Crystals of space group Cm: bulk modulus, density and estimated Vickers hardness

Here are bulk modulus, density and estimated Vickers hardness for 12 crystals of space group Cm. None of these are measured. They were calculated with PET-OMat-S in UPET. Unlike the other columns, the mean atomic mass is not computed. The formula gives it.

```
crystal      bulk modulus (GPa)  density (g/cm³)  mean atomic mass (u)  estimated Vickers hardness (GPa)
GaIn3Sb4                     37             5.36                112.65                                 3
GaIn5Sb5As                   39             5.37                110.63                                 3
AlIn6Sb2As5                  46             5.19                 95.29                                 4
Ga5InSb5As                   44             5.30                 95.60                                 4
Ga3In2SbAs4                  51             5.24                 86.03                                 4
SiGe3Sn2                     51             4.91                 80.57                                 5
Al4AsP3                      78             2.66                 34.47                                 7
Ga4AsP3                      72             4.30                 55.84                                 7
GeSn3C2                      79             6.22                 75.46                                 7
Si9Ge2Sn                     76             3.25                 43.06                                 8
GaIn2N3                     132             6.49                 56.90                                10
Si8Ge3C5                    128             3.75                 31.41                                13
```

The highest bulk modulus in the table belongs to GaIn2N3. The lowest belongs to GaIn3Sb4. Sort the crystals by bulk modulus. The estimated Vickers hardness then mostly rises along the list. So a higher bulk modulus tends to go with a higher estimated Vickers hardness. GeSn3C2 and Si9Ge2Sn are one exception. The bulk modulus of GeSn3C2 is higher (79 GPa against 76 GPa). But its estimated Vickers hardness is lower (7 GPa against 8 GPa). The mean bulk modulus is 43 GPa for the 5 crystals that contain antimony, and 88 GPa for the others. Calculations of this kind leave one question open: can all these crystals be made? Some exist only on paper.